The table below lists the maximum atomic spin moment and maximum gap near the Fermi level of 16 point defects in crystals that contain sodium, calculated with PBE in GPAW. The crystal structures used in these calculations had previously been relaxed with PBEsol.

| crystal | crystal structure | defect | max. spin moment of an atom (μB) | max. gap near the Fermi level (eV) |
|---|---|---|---|---|
| NaH | rock salt | H vacancy, cell of 31 atoms | 0.0 | 2.0 |
| NaLiY2O4 | P2_1 | Na-on-Y antisite (site 2 of 2), cell of 32 atoms | 0.1 | 4.4 |
| NaNO3 | R-3c | Ge-doped, cell of 30 atoms | 0.1 | 2.9 |
| Na2Zn2S3 | P2_1/c | Pb-doped, cell of 28 atoms | 0.2 | 1.9 |
| KNa4Cl5 | Immm | H interstitial, cell of 31 atoms | 0.2 | 2.1 |
| Na3SbSe4 | I-43m | As-doped, cell of 32 atoms | 0.2 | 0.5 |
| Na2PS3 | C2/m | P interstitial, cell of 37 atoms | 0.2 | 1.0 |
| K3Na3B2S6 | P-1 | Sb-doped, cell of 28 atoms | 0.3 | 1.1 |
| NaI | I4/mmm | Hg-doped, −1.2% biaxial strain in the (001) plane, cell of 32 atoms | 0.3 | 1.9 |
| Na3ClO | Pm-3m | 25% P | 0.3 | 1.2 |
| KNaI2 | R-3m | Te-doped, cell of 28 atoms | 0.3 | 2.8 |
| NaScO2 | R-3m | Zn-doped, +4.5% biaxial strain in the (0001) plane, cell of 28 atoms | 0.3 | 2.5 |
| NaAl3H6Se2O14 | R-3m | H vacancy, cell of 25 atoms | 0.4 | 2.7 |
| NaHO | P2_1/m | H vacancy, cell of 23 atoms | 0.5 | 2.8 |
| NaClO4 | Cmcm | Cl vacancy, cell of 35 atoms | 0.5 | 2.4 |
| Na2Cd3S4 | P-43m | Pt-doped, cell of 36 atoms | 0.5 | 0.5 |

There is no evident relation in this table between the maximum gap near the Fermi level of a crystal and its maximum atomic spin moment. The 4 crystals that contain sulfur have a mean maximum gap near the Fermi level of 1.1 eV, against 2.4 eV for the remaining crystals.